For 7 crystals of space group P4/nmm that contain sulfur I computed Young's modulus, volume per atom, longitudinal speed of sound and transverse speed of sound at the PBEsol level in VASP 6.6.1. The table gives the values.

| crystal | Young's modulus (GPa) | volume per atom (Å³) | longitudinal speed of sound (km/s) | transverse speed of sound (km/s) |
|---|---|---|---|---|
| BaCuSF | 84.5 | 18.2 | 4.4 | 2.38 |
| NaCuS | 73.7 | 16.3 | 4.8 | 2.68 |
| NaLiS | 61.5 | 17.2 | 6.0 | 3.55 |
| KLiS | 47.5 | 21.0 | 5.2 | 3.05 |
| RbLiS | 41.8 | 22.9 | 4.1 | 2.36 |
| RbAgS | 38.1 | 24.5 | 3.1 | 1.70 |
| CsLiS | 37.1 | 25.1 | 3.4 | 2.00 |

The volume per atom and the Young's modulus tend to move in opposite directions: a larger volume per atom usually comes with a lower Young's modulus. BaCuSF and NaCuS are an exception. BaCuSF has the larger volume per atom (18.2 Å³ against 16.3 Å³). Yet its Young's modulus is higher, at 84.5 GPa against 73.7 GPa. The largest value of volume per atom in this set, 25.1 Å³, is that of CsLiS. The smallest, 16.3 Å³, is that of NaCuS.